The table below gives the outward shift of the neighbours and defect formation energy of 7 germanium vacancies, calculated with MACE-MPA-0 in MACE.

| crystal | crystal structure | defect | mean outward shift of neighbours (Å) | defect formation energy (eV) |
|---|---|---|---|---|
| MgZnGe2O6 | R3 | Ge vacancy (site 1 of 2), cell of 39 atoms | 0.24 | 9.774 |
| SiGeO4 | Cmmm | Ge vacancy, cell of 23 atoms | 0.07 | 10.102 |
| Ti5Ge3O | P6_3/mcm | Ge vacancy, cell of 35 atoms | -0.03 | 3.091 |
| GeSb2Te4 | – | Ge vacancy, sheet, cell of 27 atoms | -0.05 | 1.006 |
| SiGe | Cm | Ge vacancy (site 1 of 4), cell of 31 atoms | -0.26 | 2.406 |
| Si4Ge4SnC | Cm | Ge vacancy (site 1 of 4), cell of 29 atoms | -0.42 | 0.644 |
| SiGeSn | P3m1 | Ge vacancy (next to 1 Ge and 3 Sn), cell of 35 atoms | -0.43 | 0.795 |

Crystals with a larger outward shift of the neighbours tend to have a higher defect formation energy as well. The tendency does not hold for the Ge vacancy in MgZnGe2O6 and the Ge vacancy in SiGeO4. Here the crystal with the larger outward shift of the neighbours, the Ge vacancy in MgZnGe2O6 (0.24 Å against 0.07 Å), has the lower defect formation energy (9.774 eV against 10.102 eV). The highest defect formation energy in the table belongs to the Ge vacancy in SiGeO4, at 10.102 eV, and the lowest to the Ge vacancy in Si4Ge4SnC, at 0.644 eV. Only neutral defects are included, and their energies are stated relative to the pure elements as the source and sink of atoms.